## Calculated volume per atom and formation energy for crystals of three elements

This table covers 18 crystals of three elements. It shows volume per atom and formation energy. These were computed with PBE+D3(BJ), using VASP. Mean atomic mass comes from the formula alone. No calculation is needed.

| crystal | volume per atom (Å³) | mean atomic mass (u) | formation energy (eV/atom) |
|---|---|---|---|
| Bi8Te5Se (P2/m) | 33.194 | 171 | -0.1879 |
| MoSeS (P3m1) | 18.449 | 69 | -0.8340 |
| Sb3AsP4 (P1) | 22.096 | 71 | 0.0891 |
| Mn4TeSe3 (Amm2) | 18.891 | 73 | -0.2565 |
| MoTeS (P3m1) | 20.409 | 85 | -0.5745 |
| AlHO2 (Pmmn) | 8.048 | 15 | -2.3189 |
| ReMo2S6 (Cm) | 16.991 | 63 | -0.7983 |
| HfTiTe10 (Amm2) | 31.095 | 125 | -0.3713 |
| NaGaS2 (P-6m2) | 23.869 | 39 | -0.2772 |
| Ta4SnSe10 (R3m) | 21.905 | 109 | -0.6354 |
| Ta3SnS8 (Imm2) | 19.555 | 77 | -0.8690 |
| InB5N6 (P3m1) | 10.655 | 21 | -0.5788 |
| Be3HgO4 (I-42m) | 9.043 | 36 | -1.8909 |
| PbBi6Te10 (R-3m) | 33.664 | 161 | -0.2493 |
| Sn4SeS7 (P3m1) | 22.938 | 65 | -0.5035 |
| IrRuBr6 (P-31m) | 26.562 | 97 | -0.4507 |
| BiAsTe2 (P3m1) | 29.482 | 135 | -0.0881 |
| WMo2S6 (Cm) | 17.239 | 63 | -0.9889 |

Mean atomic mass and volume per atom tend to go together. Where the mean atomic mass is higher, the volume per atom is usually larger too. Mn4TeSe3 and NaGaS2 are one exception. The mean atomic mass of Mn4TeSe3 is higher (73 u against 39 u). But its volume per atom is smaller (18.891 Å³ against 23.869 Å³). The volume per atom ranges from 8.048 Å³ for AlHO2 to 33.664 Å³ for PbBi6Te10. Split the table in two. The 3 crystals that contain bismuth have a mean volume per atom of 32.113 Å³. The rest have a mean of 19.183 Å³.